For 12 crystals that contain carbon, the basal-plane phonon-limited electron mobility at 300 K and elastic constant C12 given here were obtained from calculations with PBEsol, performed in Quantum ESPRESSO. Mobilities combine HSE06 bands (VASP) with GGA electron–phonon couplings (Quantum ESPRESSO).

```
crystal          basal-plane phonon-limited electron mobility at 300 K (cm²/(V s))  C12 (GPa)
SiC (wurtzite)                                                             1303.25     109.40
SiC (P-6m2)                                                                 917.35      90.66
SiC (P3m1)                                                                  600.95      87.80
GeC (R-3m)                                                                  390.25      70.22
LiBC (P6_3/mmc)                                                             371.04      95.33
Al4C3 (R-3m)                                                                310.22     119.96
MgAl2C2 (P-3m1)                                                             232.04      90.09
CO2 (I-42d)                                                                 148.03     −21.58
MgB2C2 (P-3m1)                                                              131.17      56.26
TiSiC2 (R3m)                                                                 67.20     113.66
Sc4C3 (R-3m)                                                                 65.55     106.10
MgC2 (I4/mmm)                                                                56.49      18.36
```

No evident connection between the elastic constant C12 and the basal-plane phonon-limited electron mobility at 300 K can be discerned in these data. Although the elastic constant C12 of SiC (P-6m2) (90.66 GPa) is close to that of MgAl2C2 (90.09 GPa), the two crystals differ markedly in basal-plane phonon-limited electron mobility at 300 K: 917.35 cm²/(V s) against 232.04 cm²/(V s).

Of all the entries, SiC (wurtzite) shows the highest basal-plane phonon-limited electron mobility at 300 K (1303.25 cm²/(V s)), while MgC2 shows the lowest basal-plane phonon-limited electron mobility at 300 K (56.49 cm²/(V s)). The 4 crystals that contain silicon have a mean basal-plane phonon-limited electron mobility at 300 K of 722.19 cm²/(V s), while the remaining crystals have a mean of 213.10 cm²/(V s).